Below you will find 8 crystals of space group Pmmn that contain carbon. Their lattice parameter c, lattice parameter b and density were calculated with r2SCAN, and the unnamed code was the program used.

| crystal | c (Å) | b (Å) | density (g/cm³) |
|---|---|---|---|
| Hf2SiC | 7.51 | 5.11 | 10.5 |
| Ti2SiC | 7.29 | 4.84 | 4.3 |
| Ta2SiC | 7.61 | 4.78 | 11.9 |
| Zr2CN | 6.59 | 4.64 | 6.9 |
| Hf2CN | 6.50 | 4.57 | 13.2 |
| Nb2CN | 6.34 | 4.43 | 8.0 |
| Ti2CN | 6.07 | 4.27 | 5.2 |
| OsC2 | 5.84 | 4.14 | 10.6 |

Next, compare lattice parameter c and lattice parameter b. In this table, a larger lattice parameter c usually goes along with a larger lattice parameter b. Not every pair follows it. Compare Ta2SiC and Hf2SiC: the lattice parameter c of Ta2SiC is 7.61 Å, that of Hf2SiC is 7.51 Å, but for the lattice parameter b we find 4.78 Å for Ta2SiC and 5.11 Å for Hf2SiC, so the lattice parameter b of Ta2SiC is smaller.